## Calculated band gaps of crystals that contain tellurium

Using GPAW with rSCAN, we computed the band gaps for a set of 10 crystals that contain tellurium, listed in the table that follows. The geometries used here come from an earlier relaxation with PBE+D3(BJ). The column with the mean atomic mass needs no calculation, since it follows from the chemical formula.

| crystal | structure | mean atomic mass (u) | band gap (eV) |
|---|---|---|---|
| Ga4TeSe2S | P3m1 | 75 | 0.97 |
| Al4TeSe2S | P3m1 | 53 | 0.96 |
| MoTeSe | P6_3mc | 101 | 0.65 |
| In4TeSe2S | P3m1 | 97 | 0.53 |
| BiSbTeSe2 | P2/m | 123 | 0.48 |
| Mo2TeSe2S | P3m1 | 85 | 0.44 |
| In4TeSeS2 | P3m1 | 91 | 0.40 |
| Zr2TeSeS2 | P3m1 | 76 | 0.00 |
| ScSbTe2Se2 | P-6m2 | 97 | 0.00 |
| Ge2P2Te | P-3m1 | 67 | 0.00 |

Replacing one element by heavier members of its group gives Al4TeSe2S 0.96 eV, Ga4TeSe2S 0.97 eV, In4TeSe2S 0.53 eV, with the band gap moving up and down rather than one way. Across this set, knowing the mean atomic mass of a crystal says little about its band gap.